**Computed volume per atom and density for a set of crystals that contain indium**

The table below lists the volume per atom and density of 18 crystals that contain indium, as calculated with PBEsol in VASP 6.6.1. The mean atomic mass is not a calculated result. It follows directly from the chemical formula.

```
crystal     structure  mean atomic mass (u)  volume per atom (Å³)  density (g/cm³)
Al7InN8            Cm                    26                 11.02              3.9
Al3InN4            Pm                    31                 11.61              4.5
Ga3InN4            Pm                    48                 12.32              6.4
In2CdO4        spinel                    58                 13.93              6.9
In2Ni3S2         R-3m                    67                 15.63              7.1
Ga3InN          Pm-3m                    68                 16.73              6.7
InPd        CsCl type                   111                 17.13             10.7
GaInP2          P-4m2                    62                 22.64              4.5
Ga3InAs4        P-43m                    78                 23.92              5.4
GdIn3      Cu3Au type                   125                 23.96              8.7
InP          wurtzite                    73                 25.38              4.8
InP       zinc blende                    73                 25.40              4.8
InSb3           Fm-3m                   120                 25.82              7.7
In3Sb      Cu3Au type                   117                 26.71              7.2
InSb            I-4m2                   118                 26.74              7.3
InSb3            R-3m                   120                 28.64              7.0
InAs         wurtzite                    95                 28.79              5.5
GaIn      zinc blende                    92                 29.36              5.2
```

Among all entries, GaIn shows the largest volume per atom and Al7InN8 the smallest volume per atom, with values of 29.36 Å³ and 11.02 Å³ respectively. As a broad tendency, the crystals with a higher mean atomic mass are also the ones with a larger volume per atom, though not in every case. Not every pair fits the tendency. The mean atomic mass of GdIn3 (125 u) is higher than that of GaIn (92 u), but the volume per atom of GdIn3, 23.96 Å³, is smaller than the 29.36 Å³ found for GaIn. If the crystals that contain nitrogen are taken separately, their 4 values of volume per atom average 12.92 Å³, whereas the others average 23.86 Å³.